Calculations with MACE-MPA-0 in MACE gave the maximum shift of a host atom and defect formation energy of 7 niobium interstitials. These values are collected in the table.

| crystal | crystal structure | defect | max. shift of a host atom (Å) | defect formation energy (eV) |
|---|---|---|---|---|
| NbP | I4_1md | Nb interstitial, cell of 37 atoms | 1.64 | 6.506 |
| BaNb2PbO6 | P4/mmm | Nb interstitial, cell of 31 atoms | 0.87 | 3.415 |
| Nb2N | P-31m | Nb interstitial, cell of 28 atoms | 0.41 | 7.705 |
| NbGaC2 | P6_3mc | Nb interstitial, cell of 33 atoms | 0.40 | -0.870 |
| ZrNbO4 | P-4m2 | Nb interstitial, −2.4% biaxial strain in the (001) plane, cell of 25 atoms | 0.39 | 5.806 |
| Y2TaNbO8 | C2 | Nb interstitial, cell of 25 atoms | 0.33 | 3.985 |
| Nb10Si6C | P-31m | Nb interstitial, cell of 35 atoms | 0.31 | 4.277 |

Here the defect formation energy does not follow the maximum shift of a host atom in any clear pattern.

Defect energies refer to exchange of atoms with the pure elements. The defects are neutral.